The values of band gaps shown here for 18 crystals that contain phosphorus come from LDA calculations carried out in ABINIT. For the structures, we used geometries relaxed with PBE. The mean atomic mass depends only on the formula, so it is not an outcome of the calculations.

| crystal | structure | band gap (eV) | mean atomic mass (u) |
|---|---|---|---|
| LiPN2 | I-42d | 3.63 | 16.5 |
| Li2TaPO6 | R-3 | 3.48 | 32.2 |
| Ca2SbPO6 | Fm-3m | 2.03 | 32.9 |
| Ga3PN2 | Cmc2_1 | 1.55 | 44.7 |
| GaAlP2 | R3m | 1.48 | 39.7 |
| GaP | zinc blende | 1.36 | 50.3 |
| AlGaInP3 | Imm2 | 1.17 | 50.7 |
| Al3InP4 | R3m | 1.11 | 40.0 |
| GaBP2 | R3m | 0.39 | 35.6 |
| Al5SbAs3P3 | Cm | 0.36 | 47.9 |
| Al2In2SbAs2P | Pmm2 | 0.21 | 73.3 |
| AlSb2P3 | P-3m1 | 0.00 | 60.6 |
| NbP | WC type | 0.00 | 61.9 |
| AlGaPN | Pmm2 | 0.00 | 35.4 |
| Cu2PBr | R3m | 0.00 | 59.5 |
| CaHfPN | R3m | 0.00 | 65.9 |
| AlIn2P3 | P-3m1 | 0.00 | 58.3 |
| GaP | rock salt | 0.00 | 50.3 |

Crystals with a higher mean atomic mass mostly show a smaller band gap, with some exceptions. One exception is AlGaInP3 against AlGaPN: AlGaInP3 has the higher mean atomic mass (50.7 u against 35.4 u), yet its band gap is larger, at 1.17 eV compared with 0.00 eV. The same happens with Al2In2SbAs2P and Cu2PBr: Al2In2SbAs2P has the higher mean atomic mass (73.3 u vs 59.5 u), while its band gap (0.21 eV) is larger than that of Cu2PBr (0.00 eV).